### Formation energy, density, band gap and mean nearest-neighbour distance for a set of crystals of space group Cm

Here we present formation energy, density, band gap and mean nearest-neighbour distance for 7 crystals of space group Cm, all calculated with rev-vdW-DF2 in VASP.

```
crystal       formation energy (eV/atom)  density (g/cm³)  band gap (eV)  mean nearest-neighbour distance (Å)
YAl3B2N6                           −1.01            3.569           0.95                                 1.69
Ga3InSe4                           −0.53            5.074           0.43                                 2.50
Ga3In3Te2Se4                       −0.42            5.252           0.27                                 2.59
WMoS4                              −1.01            6.313           0.90                                 2.41
ReMo2Se3S3                         −0.65            6.890           0.00                                 2.45
TiMoSnTe6                          −0.31            6.924           0.00                                 2.78
TiPtTe2Se2                         −0.66            7.637           0.00                                 2.56
```

The 3 crystals that contain tellurium have a mean band gap of 0.09 eV, compared with 0.57 eV for the rest. Crystals with a larger band gap tend to have a lower density. For WMoS4 and Ga3InSe4 the pattern is reversed: WMoS4 leads in band gap (0.90 eV against 0.43 eV), yet its density is higher (6.313 g/cm³ against 5.074 g/cm³).